Films that contain lead: electron affinity, band gap and surface energy

Below are electron affinity, band gap and surface energy of 7 films that contain lead. All values were calculated with HSE06 in the unnamed code.

| crystal | crystal structure | film | electron affinity (eV) | band gap (eV) | surface energy (J/m²) |
|---|---|---|---|---|---|
| K2Ge2Pb2O7(10-10) | P-3 | 10.0 Å | 1.83 | 3.62 | 0.60 |
| Ti3Pb2O8(110) | C2/m | 10.6 Å | 2.37 | 3.83 | 0.54 |
| Pb5Te3Se2(11-20) | R-3m | 4.5 Å | 3.25 | 1.81 | 0.18 |
| SnPb3O6(11-20) | R-3 | 5.9 Å | 3.31 | 2.56 | 0.39 |
| MgSn2Pb2Se5(010) | Imm2 | 12.0 Å | 3.35 | 1.14 | 0.08 |
| Pb7Se2S5(100) | C2/m | 8.2 Å | 3.36 | 1.72 | 0.31 |
| Pb3O4(100) | Pbam | 13.6 Å | 4.31 | 2.29 | 0.23 |

K2Ge2Pb2O7(10-10) has the highest surface energy at 0.60 J/m². MgSn2Pb2Se5(010) has the lowest surface energy at 0.08 J/m². On the whole, surface energy follows band gap: the larger the band gap, the higher the surface energy, with exceptions. One exception: the band gap of Ti3Pb2O8(110) is larger than that of K2Ge2Pb2O7(10-10), 3.83 eV against 3.62 eV, yet its surface energy, 0.54 J/m², is lower than 0.60 J/m². Mean surface energy: 0.19 J/m² for the 3 crystals that contain selenium, 0.44 J/m² for the others.